# Table of entropy at 298 K, Debye temperature, longitudinal speed of sound and lattice thermal conductivity at 300 K for crystals of space group P6_3/mmc

The table below lists the entropy at 298 K, Debye temperature, longitudinal speed of sound and lattice thermal conductivity at 300 K of 11 crystals of space group P6_3/mmc. All values were calculated with PBEsol in VASP 6.6.1.

| crystal | entropy at 298 K (J/(K·mol of atoms)) | elastic Debye temperature (K) | longitudinal speed of sound (km/s) | lattice thermal conductivity at 300 K (W/(m K)) |
|---|---|---|---|---|
| Sn | 44 | 201.30 | 3.57 | 15 |
| KZnAs | 39 | 283.79 | 4.23 | 3 |
| NaNbSe2 | 31 | 333.74 | 4.69 | 9 |
| InCuO2 | 25 | 336.22 | 5.36 | 26 |
| Ge | 32 | 342.74 | 4.90 | 42 |
| NaNbS2 | 24 | 447.41 | 5.99 | 14 |
| GaCuO2 | 21 | 473.33 | 6.32 | 26 |
| LiNbS2 | 21 | 499.01 | 6.23 | 15 |
| ScN | 15 | 615.57 | 8.46 | 74 |
| LiNbO2 | 14 | 679.13 | 7.33 | 22 |
| C | 2 | 2239.56 | 18.12 | 1831 |

As a rule, a higher entropy at 298 K goes with a lower longitudinal speed of sound, though the rule need not hold for every pair. Ge and NaNbSe2 form an exception. The entropy at 298 K of Ge (32 J/(K·mol of atoms)) is higher than that of NaNbSe2 (31 J/(K·mol of atoms)). Even so, the longitudinal speed of sound of Ge (4.90 km/s) is higher than that of NaNbSe2 (4.69 km/s). Of all crystals in the table, Sn has the highest entropy at 298 K, at 44 J/(K·mol of atoms). The lowest entropy at 298 K belongs to C, at 2 J/(K·mol of atoms).